Calculated elastic constant C33, Poisson's ratio and maximum zone-centre phonon frequency without LO shift for crystals that contain oxygen

This entry holds the elastic constant C33, Poisson's ratio and maximum zone-centre phonon frequency without LO shift of 12 crystals that contain oxygen, as calculated with MACE-MPA-0 in MACE.

| crystal | C33 (GPa) | Poisson's ratio | max. phonon at Γ, no LO shift (cm⁻¹) |
|---|---|---|---|
| HfAl2PbO6 (P4/mmm) | 254.27 | 0.2490 | 841.0 |
| MgZrAl2O6 (P4/mmm) | 372.25 | 0.2365 | 831.4 |
| BaCo2SbAsO8 (R3) | 55.44 | 0.2910 | 830.9 |
| Ca2ZrHfO6 (P4/mmm) | 339.60 | 0.2843 | 828.0 |
| Ba2ScTaO6 (P4/mmm) | 242.46 | 0.2438 | 732.1 |
| SrSn2PbO6 (P4/mmm) | 262.87 | 0.2564 | 705.2 |
| Li2Ta3MnO8 (R3m) | 106.85 | 0.3559 | 705.1 |
| Ba2HfTiO6 (P4/mmm) | 290.43 | 0.2470 | 697.4 |
| Ba3ZrPb2O9 (P4/mmm) | 215.05 | 0.2696 | 638.3 |
| SrAu2SnO4 (P-3m1) | 175.90 | 0.3591 | 611.5 |
| MgZn4O5 (R3m) | 214.84 | 0.3471 | 548.4 |
| CaTiSeO2 (P4/mmm) | 128.61 | 0.2635 | 386.7 |

The Poisson's ratio is highest for SrAu2SnO4, with 0.3591, and lowest for MgZrAl2O6, with 0.2365. In most pairs of crystals, the one with the higher elastic constant C33 has the lower Poisson's ratio. Compare Ca2ZrHfO6 and Ba2ScTaO6: elastic constant C33 339.60 GPa and 242.46 GPa, Poisson's ratio 0.2843 and 0.2438. Here the crystal with the higher elastic constant C33 has the higher Poisson's ratio, against the trend. With elastic constants C33 of 215.05 GPa and 214.84 GPa, Ba3ZrPb2O9 and MgZn4O5 are close in elastic constant C33, yet the Poisson's ratio is 0.2696 for Ba3ZrPb2O9 and 0.3471 for MgZn4O5.